The values of c-axis lattice thermal conductivity at 300 K and Poisson's ratio in this table are calculated, not measured. They come from PBEsol runs in VASP for 9 crystals of three elements.

| crystal | c-axis lattice thermal conductivity at 300 K (W/(m K)) | Poisson's ratio |
|---|---|---|
| NaSrP (P-62m) | 3.2 | 0.1991 |
| Sc2InN3 (P-3m1) | 8.8 | 0.2444 |
| Al2GaAs3 (I-4m2) | 28.1 | 0.2608 |
| BaCd2As2 (P-3m1) | 2.4 | 0.2657 |
| InTlSe2 (I4/mcm) | 1.2 | 0.2882 |
| In2AsP (P-4m2) | 36.1 | 0.2961 |
| ZrHfO4 (I4_1/a) | 3.3 | 0.3300 |
| CaHgF4 (P4/nmm) | 1.7 | 0.3700 |
| CuRhO2 (R-3m) | 62.3 | 0.3862 |

The c-axis lattice thermal conductivity at 300 K ranges from 1.2 W/(m K) for InTlSe2 to 62.3 W/(m K) for CuRhO2. In this set, the Poisson's ratio does not follow the c-axis lattice thermal conductivity at 300 K in any clear way.